### Longitudinal speed of sound, mean nearest-neighbour distance, Debye temperature and estimated Vickers hardness of crystals that contain arsenic

Listed here are 16 crystals that contain arsenic with their longitudinal speed of sound, mean nearest-neighbour distance, Debye temperature and estimated Vickers hardness, as calculated with PET-OMAD-S in UPET 0.3.1.

```
crystal,structure,longitudinal speed of sound (km/s),mean nearest-neighbour distance (Å),elastic Debye temperature (K),estimated Vickers hardness (GPa)
In7Sb4As3,Cm,3.566,2.7014,199,3
Ga5InAs5N,P3m1,4.203,2.3669,238,3
AlIn3Sb3As,Amm2,3.698,2.6865,212,3
In4Sb2AsP,Cm,3.746,2.6452,212,3
Ga7Sb6As,R3m,3.939,2.6010,242,4
In2AsP,F-43m,4.305,2.5732,259,4
Ga3Sb2As,P3m1,4.072,2.5477,256,4
Al3In3As5P,Cm,4.696,2.4767,289,4
Al5SbAs4,R3m,5.254,2.4751,337,5
Al5SbAsP3,R3m,6.115,2.4088,392,5
Al5As2P3,R3m,6.650,2.3888,439,6
Ga2AsP,I-42d,5.144,2.3812,351,6
Al2BAsP2,I-4m2,7.166,2.2253,500,7
Al2BAs2P,Imm2,6.514,2.1855,464,8
BSi2As,I-42d,7.478,2.1078,587,11
BAs,wurtzite,7.354,2.0655,619,16
```

The mean nearest-neighbour distance ranges from 2.0655 Å for BAs to 2.7014 Å for In7Sb4As3. On the whole, the longitudinal speed of sound is lower where the mean nearest-neighbour distance is larger.

Al5SbAs4 has a larger mean nearest-neighbour distance than Ga5InAs5N (2.4751 Å against 2.3669 Å), yet its longitudinal speed of sound is higher: 5.254 km/s against 4.203 km/s. The mean nearest-neighbour distance hardly differs between Ga5InAs5N (2.3669 Å) and Al5As2P3 (2.3888 Å), yet the longitudinal speed of sound does: 4.203 km/s against 6.650 km/s.